This log entry collects the Fermi velocity, maximum zone-centre phonon frequency without LO shift and mean nearest-neighbour distance of 9 crystals of two elements, calculated at the HISS level in the unnamed plane-wave code.

| crystal | mean Fermi velocity (×10⁵ m/s) | max. phonon at Γ, no LO shift (cm⁻¹) | mean nearest-neighbour distance (Å) |
|---|---|---|---|
| TaPd (CsCl type) | 4.20 | 96.43 | 2.776 |
| HgS (rock salt) | 4.73 | 85.04 | 2.743 |
| NbRh3 (Cu3Au type) | 7.39 | 246.90 | 2.711 |
| NiSn (CsCl type) | 8.13 | 129.55 | 2.718 |
| CoGe2 (fluorite) | 8.65 | 249.13 | 2.394 |
| Cu2Rh (CdI2 type) | 9.35 | 236.89 | 2.569 |
| AlNi (CsCl type) | 10.51 | 298.27 | 2.472 |
| Zn2Si (antifluorite) | 10.53 | 236.78 | 2.544 |
| ZrN (rock salt) | 12.17 | 522.16 | 2.277 |

Set side by side, maximum zone-centre phonon frequency without LO shift and mean nearest-neighbour distance mostly run against each other, a higher maximum zone-centre phonon frequency without LO shift going with a smaller mean nearest-neighbour distance. Compared with Zn2Si, NbRh3 has a higher maximum zone-centre phonon frequency without LO shift, 246.90 cm⁻¹ against 236.78 cm⁻¹, and nevertheless a larger mean nearest-neighbour distance, 2.711 Å against 2.544 Å. At the top of the range sits ZrN, with a maximum zone-centre phonon frequency without LO shift of 522.16 cm⁻¹. HgS is at the bottom with 85.04 cm⁻¹.